Calculated product of resistivity and mean free path and Drude plasma energy of crystals of space group P-6m2

The product of resistivity and mean free path and Drude plasma energy of 9 crystals of space group P-6m2 were computed with PBEsol. The unnamed code was used for all runs, and the table shows the results.

| crystal | resistivity × mean free path (×10⁻¹⁶ Ω m²) | Drude plasma energy (eV) |
|---|---|---|
| Pd3Pt | 4.521 | 6.148 |
| SrAlSi | 18.401 | 4.038 |
| IrMo3 | 6.853 | 6.270 |
| RhRu5 | 4.960 | 7.915 |
| NbWC2 | 10.530 | 4.529 |
| Mo2PN | 8.318 | 5.225 |
| WMoC2 | 19.462 | 3.818 |
| HfAlC2 | 9.117 | 5.107 |
| Cu2AgSn | 7.894 | 8.137 |

- WMoC2 has the largest product of resistivity and mean free path in the table, 19.462 ×10⁻¹⁶ Ω m². Pd3Pt has the smallest, 4.521 ×10⁻¹⁶ Ω m².
- In general, a higher Drude plasma energy goes with a smaller product of resistivity and mean free path.
- Compare Cu2AgSn with Pd3Pt. The Drude plasma energy is 8.137 eV for Cu2AgSn and 6.148 eV for Pd3Pt. The product of resistivity and mean free path is 7.894 ×10⁻¹⁶ Ω m² for Cu2AgSn and 4.521 ×10⁻¹⁶ Ω m² for Pd3Pt, so it is larger for the crystal with the higher Drude plasma energy.